Calculations with vdW-DF3-opt1 in Quantum ESPRESSO were carried out for 13 crystals of three elements. The table gives the resulting minimum direct gap and volume per atom. The mean atomic mass is obtained from the composition and does not depend on the calculations.

| crystal | structure | minimum direct gap (eV) | mean atomic mass (u) | volume per atom (Å³) |
|---|---|---|---|---|
| AlBN2 | Pmc2_1 | 4.60 | 16.5 | 8.13 |
| Ca2SiO4 | I4/mmm | 5.10 | 24.6 | 10.57 |
| H9C14I | Pnma | 2.42 | 12.7 | 10.68 |
| SrTiO3 | R-3c | 2.02 | 36.7 | 11.84 |
| ZrZnN2 | P3m1 | 2.64 | 46.2 | 12.17 |
| KNbO3 | Amm2 | 2.72 | 36.0 | 12.86 |
| Mg2SbN3 | Cmc2_1 | 1.43 | 35.4 | 13.62 |
| ZrCdN2 | P3m1 | 1.26 | 57.9 | 13.80 |
| ZrAl2Ru | F-43m | 0.26 | 61.6 | 15.77 |
| GaAlP2 | I-42d | 1.56 | 39.7 | 20.40 |
| CaMg3Se4 | Cm | 2.47 | 53.6 | 28.03 |
| AsTeI | P3m1 | 1.05 | 109.8 | 31.25 |
| Pb2TeSe | Pmn2_1 | 0.40 | 155.2 | 31.52 |

No crystal in the table exceeds the volume per atom of Pb2TeSe, which is 31.52 Å³, and none falls below that of AlBN2, which is 8.13 Å³. Crystals with a higher mean atomic mass tend to have a larger volume per atom as well, although the relation is not strict. The tendency does not hold for SrTiO3 and Mg2SbN3: with 36.7 u the mean atomic mass of SrTiO3 is higher than the 35.4 u of Mg2SbN3, while the volume per atom of SrTiO3, 11.84 Å³, is smaller than that of Mg2SbN3, 13.62 Å³. The 4 crystals that contain nitrogen have a mean volume per atom of 11.93 Å³, compared with 19.21 Å³ for the remaining ones.